Results for films with (110) faces: ionisation energy and band gap

We calculated the ionisation energy and band gap of 7 films with (110) faces with LDA in GPAW 26.7.0 with local orbitals. The table reports the results. A separate relaxation with PBEsol supplied the crystal structures.

```
crystal        crystal structure                     film  ionisation energy (eV)  band gap (eV)
Hg5Se2S3(110)                  –  10 Å, Se at the surface                    5.41           0.36
CdO(110)             zinc blende                   10.7 Å                    6.17           0.44
HgS(110)                       –   10 Å, S at the surface                    5.71           0.45
Ga2SbAs(110)                   –   8 Å, Sb at the surface                    4.47           0.50
GaAs(110)                      –   8 Å, As at the surface                    5.12           1.02
Ga2AsP(110)                    –    8 Å, P at the surface                    5.37           1.10
CdS(110)             zinc blende                   12.4 Å                    6.23           1.38
```

Sorting the crystals by band gap leaves their ionisation energies without a recognizable pattern. Of all crystals in the table, CdS(110) has the largest band gap, at 1.38 eV. The smallest band gap belongs to Hg5Se2S3(110), at 0.36 eV.